Densities of states near the Fermi level of crystals that contain tantalum

VASP calculations with r2SCAN gave the densities of states near the Fermi level of the 10 crystals that contain tantalum tabulated below. The structures used here are those relaxed with PBEsol. Unlike the other columns, the mean atomic mass comes from the formula alone.

| crystal | structure | mean atomic mass (u) | DOS within 0.2 eV of the Fermi level (states/eV per atom) |
|---|---|---|---|
| ZrTiTa2Si4 | Pmmm | 76.7 | 0.423 |
| TaSbS5 | I4mm | 66.1 | 0.426 |
| TiTaWC3 | P3m1 | 74.8 | 0.327 |
| Ta2NbAs2P | Pm | 105.9 | 0.331 |
| Ta3Nb3Ge2 | R32 | 120.9 | 1.141 |
| ScTaGa2As2 | F222 | 85.9 | 0.364 |
| ZrTaRuN3 | P-6 | 69.2 | 0.536 |
| Zr2TaC3 | I4/mmm | 66.6 | 0.211 |
| Ta3Ga2 | P4/mbm | 136.5 | 0.292 |
| TaWMoN3 | P-6 | 83.8 | 0.577 |

In this table, the mean atomic mass does not follow the density of states near the Fermi level in any clear way. The density of states near the Fermi level of TiTaWC3 (0.327 states/eV per atom) nearly matches that of Ta2NbAs2P (0.331 states/eV per atom), while the mean atomic mass differs clearly, 74.8 u against 105.9 u.